### Formation energy, band gap and volume per atom across a set of crystals that contain hafnium

The table lists 7 crystals that contain hafnium together with their formation energy, band gap and volume per atom, as calculated with MS2 in VASP 6.6.1.

```
crystal	structure	formation energy (eV/atom)	band gap (eV)	volume per atom (Å³)
HfSiO4	I4_1/amd	-3.36	5.71	10.7
SrCaHf2O6	P4/mmm	-3.47	3.99	13.6
SrHf2PbO6	P4/mmm	-3.10	3.39	13.8
HfPbO3	P4mm	-2.70	2.22	14.0
HfCoSi	half-Heusler	-0.49	0.00	15.7
HfTiCN	P4/mmm	-1.43	0.00	10.9
ZrHfCN	P4/mmm	-1.46	0.00	12.1
```

Where the band gap is larger, the formation energy is usually lower. Compare HfSiO4 with SrCaHf2O6. The band gap is larger for HfSiO4 (5.71 eV against 3.99 eV), but the formation energy of HfSiO4 is higher (−3.36 eV/atom against −3.47 eV/atom). HfCoSi comes out on top for formation energy with −0.49 eV/atom, while SrCaHf2O6 sits at the bottom with −3.47 eV/atom.